For 11 crystals that contain indium, Poisson's ratio, mean nearest-neighbour distance and Debye temperature were calculated with SevenNet-0, using SevenNet. The results are tabulated below.

| crystal | structure | Poisson's ratio | mean nearest-neighbour distance (Å) | elastic Debye temperature (K) |
|---|---|---|---|---|
| ScInSi2O7 | C2/m | 0.32 | 1.7277 | 562.52 |
| LuAlGaInO6 | Cm | 0.28 | 1.9382 | 422.81 |
| AlGa3In2N6 | P1 | 0.29 | 1.9774 | 514.09 |
| AlIn3O6 | R-3 | 0.34 | 2.0517 | 441.59 |
| ScInO3 | R-3c | 0.33 | 2.0733 | 455.99 |
| YSc2InO6 | Cm | 0.39 | 2.0905 | 355.85 |
| InCu2BTe4 | I-4 | 0.39 | 2.4440 | 165.41 |
| Al2In3P5 | Imm2 | 0.30 | 2.4457 | 323.29 |
| GaIn4AsP4 | R3m | 0.30 | 2.5254 | 254.59 |
| InNi2Sb | P-6m2 | 0.39 | 2.5438 | 234.26 |
| Nb6AlIn | Pm-3 | 0.36 | 2.6366 | 315.21 |

Crystals with a higher Debye temperature mostly have a smaller mean nearest-neighbour distance. Compare Nb6AlIn and InCu2BTe4: Debye temperature is 315.21 K and 165.41 K, mean nearest-neighbour distance is 2.6366 Å and 2.4440 Å. So Nb6AlIn has the higher Debye temperature but the larger mean nearest-neighbour distance. Likewise, ScInO3 does not follow the tendency when set against LuAlGaInO6. Its Debye temperature is higher (455.99 K compared with 422.81 K), and still its mean nearest-neighbour distance is larger (2.0733 Å compared with 1.9382 Å). Nb6AlIn has the largest mean nearest-neighbour distance, 2.6366 Å. ScInSi2O7 has the smallest, 1.7277 Å.